What follows is a table of 9 crystals that contain oxygen together with their mean nearest-neighbour distance and minimum direct gap. The values are not measured but calculated, using revPBE as implemented in SIESTA. The column of mean atomic masses is derived from the formulae and does not depend on the calculations.

```
crystal             mean nearest-neighbour distance (Å)  mean atomic mass (u)  minimum direct gap (eV)
SiGeO4 (F-43m)                                     1.65                    27                     3.56
SnO2 (C222_1)                                      1.99                    50                     1.92
Mg4ZnO5 (I4/m)                                     2.15                    24                     3.45
Si3GeO8 (P2/m)                                     1.81                    24                     3.02
GeSnO4 (F-43m)                                     1.80                    43                     1.04
ScNbO4 (P-4m2)                                     2.02                    34                     2.01
HfO2 (rutile)                                      2.11                    70                     3.84
Sr3Hf2TiO9 (P-3m1)                                 2.20                    54                     2.81
Ba2HfTiO6 (Fm-3m)                                  2.21                    60                     2.32
```

Of the crystals listed, HfO2 has the largest minimum direct gap, 3.84 eV, and GeSnO4 the smallest, at 1.04 eV. No clear connection between the minimum direct gap and the mean nearest-neighbour distance can be made out in this table.